The table covers 8 point defects in crystals that contain oxygen. Its columns give the maximum gap near the Fermi level and maximum atomic spin moment. Every value comes from a calculation with MS2 in VASP. All structures had first been relaxed with PBEsol.

| crystal | crystal structure | defect | max. gap near the Fermi level (eV) | max. spin moment of an atom (μB) |
|---|---|---|---|---|
| LuYTa2O8 | P2 | Ti-doped, cell of 24 atoms | 3.79 | 0.16 |
| SiO2 | P3_121 | 5.56% N | 3.65 | 0.57 |
| CsAlO2 | Fd-3m | Sn-doped, cell of 32 atoms | 3.00 | 0.24 |
| LiO | P-62m | Cl-doped, cell of 36 atoms | 2.58 | 0.08 |
| SrCaTi2O6 | I-42m | Sr vacancy, cell of 39 atoms | 2.38 | 0.13 |
| K3NaCr2O8 | P-3m1 | 12.5% Br | 1.95 | 0.82 |
| AlInO3 | R32 | Pb-doped, cell of 40 atoms | 1.33 | 0.20 |
| Mg2ZnCdO4 | P3m1 | Cd vacancy, cell of 31 atoms | 0.96 | 0.46 |

Ti-doped LuYTa2O8 has the largest maximum gap near the Fermi level in the table, at 3.79 eV. The Cd vacancy in Mg2ZnCdO4 has the smallest, at 0.96 eV. Knowing the maximum atomic spin moment of a crystal in this table says little about its maximum gap near the Fermi level.